# Calculated formation energy and minimum direct gap of crystals of space group Imm2

Below are the formation energy and minimum direct gap of 19 crystals of space group Imm2. They were calculated with PBEsol. The program was VASP. The formula of each crystal gives its mean atomic mass. No calculation is involved in that value.

| crystal | formation energy (eV/atom) | mean atomic mass (u) | minimum direct gap (eV) |
|---|---|---|---|
| NaLaZr2O6 | -3.28 | 44.03 | 3.844 |
| Al4GaN5 | -1.32 | 24.77 | 3.087 |
| Na3LiAgBr2Cl3 | -1.47 | 44.99 | 2.951 |
| Zn3Sn2O5 | -1.38 | 51.36 | 1.967 |
| Mg5TeSe2S2 | -1.20 | 47.12 | 1.777 |
| Cs2TiBr2Cl4 | -1.84 | 68.37 | 1.662 |
| Mg3Zn4O7 | -2.00 | 31.89 | 1.548 |
| MgZn2O3 | -1.89 | 33.84 | 1.396 |
| ZnCd2S3 | -0.68 | 64.40 | 1.226 |
| Al3Sb2As | -0.20 | 66.56 | 1.058 |
| LaSc3S6 | -1.91 | 46.61 | 0.921 |
| Sr6GeCO2 | -1.11 | 64.24 | 0.742 |
| Cd4HgS5 | -0.53 | 81.05 | 0.638 |
| AlGa4As5 | -0.34 | 68.05 | 0.606 |
| Al2GaIn2As5 | -0.31 | 72.79 | 0.513 |
| Cd7Se6S | -0.57 | 92.34 | 0.506 |
| Cd5Te4Se | -0.41 | 115.14 | 0.493 |
| Ga5AsP3N | -0.29 | 53.05 | 0.461 |
| Cd2HgSeS2 | -0.46 | 94.75 | 0.207 |

- Where the mean atomic mass is higher, the minimum direct gap is usually smaller.
- Cs2TiBr2Cl4 and LaSc3S6 go against this tendency. The mean atomic mass of Cs2TiBr2Cl4 is higher, at 68.37 u against 46.61 u. Yet its minimum direct gap is larger, at 1.662 eV against 0.921 eV.
- The 5 crystals that contain cadmium have a mean minimum direct gap of 0.614 eV. The remaining crystals have a mean of 1.609 eV.
- Among these crystals, the minimum direct gap is largest for NaLaZr2O6 (3.844 eV). It is smallest for Cd2HgSeS2 (0.207 eV).